## Results for point defects in crystals that contain chlorine: maximum gap near the Fermi level, distance to the site's neighbours and change in volume per atom

The table lists the maximum gap near the Fermi level, distance to the site's neighbours and change in volume per atom of 12 point defects in crystals that contain chlorine, as calculated with PBEsol in VASP.

```
crystal     crystal structure                      defect  max. gap near the Fermi level (eV)  mean distance to neighbours (Å)  change in volume (%)
Mg2PCl                  P-6m2   O-doped, cell of 32 atoms                                1.33                            2.141                 −2.53
Cs2PdCl4               P4/mmm  Ga-doped, cell of 28 atoms                                1.52                            2.178                  2.00
Cs2AgAuCl6             I4/mmm  Br-doped, cell of 30 atoms                                1.29                            2.465                  0.99
Cu4BrCl3                 P3m1                    6.25% Mg                                0.40                            2.505                  2.45
Cs2NaAlCl6              Fm-3m  Li-doped, cell of 40 atoms                                4.08                            2.699                 −1.67
CaClF                  P4/nmm  Cs-doped, cell of 24 atoms                                5.63                            2.812                  8.30
Ca3PCl3                 Pm-3m  Se-doped, cell of 28 atoms                                1.88                            2.890                 −0.08
KCl                 CsCl type   S-doped, cell of 32 atoms                                3.99                            3.261                  0.43
K2BrCl                   R-3m  Se-doped, cell of 28 atoms                                3.15                            3.283                  1.35
K2SnCl6                P2_1/c  Cs-doped, cell of 36 atoms                                2.75                            3.494                  1.17
Rb2PtCl6                Fm-3m  Cs-doped, cell of 36 atoms                                1.82                            3.556                  1.23
Cs2LiYCl6               Fm-3m  Rb-doped, cell of 40 atoms                                4.85                            3.635                 −0.41
```

There is no clear tendency linking the maximum gap near the Fermi level to the change in volume per atom here.